Calculations with HSE06 in VASP 6.6.1 were carried out for 10 crystals that contain magnesium. The table lists the resulting mean nearest-neighbour distance and formation energy.

```
crystal      structure  mean nearest-neighbour distance (Å)  formation energy (eV/atom)
CsMg4As2P       P4/mmm                                2.782                      −0.773
Mg4ZnSnO6        P-3m1                                2.147                      −2.170
MgHgSe2          I-42d                                2.600                      −0.855
MgCdTe2            R3m                                2.809                      −0.809
LiMg2AlSe4       I-42m                                2.461                      −1.330
RbMg4As2P       P4/mmm                                2.768                      −0.757
MgZnC2N4    I2_12_12_1                                1.422                      −0.372
MgGeSbAs    I2_12_12_1                                2.552                      −0.223
LiMg2GaS4        I-42m                                2.347                      −1.340
MgIn2SnAs4        Aem2                                2.609                      −0.379
```

The mean nearest-neighbour distance was largest for MgCdTe2 (2.809 Å) and smallest for MgZnC2N4 (1.422 Å). The formation energy did not follow the mean nearest-neighbour distance in any evident way. The results said nothing about whether all of these crystals could be made. Several were purely hypothetical.